# Crystals that contain chromium: minimum optical phonon frequency, shear modulus, volume per atom and maximum zone-centre phonon frequency without LO shift

Calculated with SevenNet-0 in SevenNet, the minimum optical phonon frequency, shear modulus, volume per atom and maximum zone-centre phonon frequency without LO shift of 11 crystals that contain chromium are collected in the table below.

| crystal | min. optical phonon at Γ (cm⁻¹) | shear modulus (GPa) | volume per atom (Å³) | max. phonon at Γ, no LO shift (cm⁻¹) |
|---|---|---|---|---|
| Ti2CrN3 (Immm) | 19.35 | 84.84 | 9.310 | 513.33 |
| TiCrC (P3m1) | 235.19 | 81.59 | 11.513 | 602.48 |
| TiCrO4 (Cmmm) | -108.60 | 68.48 | 10.443 | 661.45 |
| Nb4Cr4CN3 (Amm2) | 88.44 | 64.41 | 11.359 | 597.31 |
| ZnCrAlFe (P4mm) | 116.74 | 36.81 | 12.784 | 275.93 |
| Zr2Ti2CrN5 (Immm) | 55.73 | 102.50 | 10.695 | 545.68 |
| CrFe8W3 (P3m1) | 80.02 | 81.12 | 12.016 | 445.87 |
| MnCr4FeS8 (F-43m) | 91.99 | 23.73 | 17.899 | 332.56 |
| TaCrN2 (P4/mmm) | 46.61 | 52.47 | 9.902 | 450.48 |
| Cr5W2 (C2/m) | 50.62 | 24.67 | 13.057 | 248.17 |
| VCr2N3 (P-6m2) | 135.76 | 103.71 | 8.469 | 682.61 |

Taken over the whole table, a smaller volume per atom is mostly found together with a higher shear modulus. An exception is TiCrC against TaCrN2: TiCrC has the higher shear modulus of the two (81.59 GPa against 52.47 GPa), yet its volume per atom of 11.513 Å³ is larger than that of TaCrN2 (9.902 Å³). Among these crystals, VCr2N3 has the highest shear modulus, at 103.71 GPa, while MnCr4FeS8 has the lowest, at 23.73 GPa. As is customary, imaginary phonon frequencies are listed in this table as negative numbers. Any such value indicates that the structure is unstable in this form.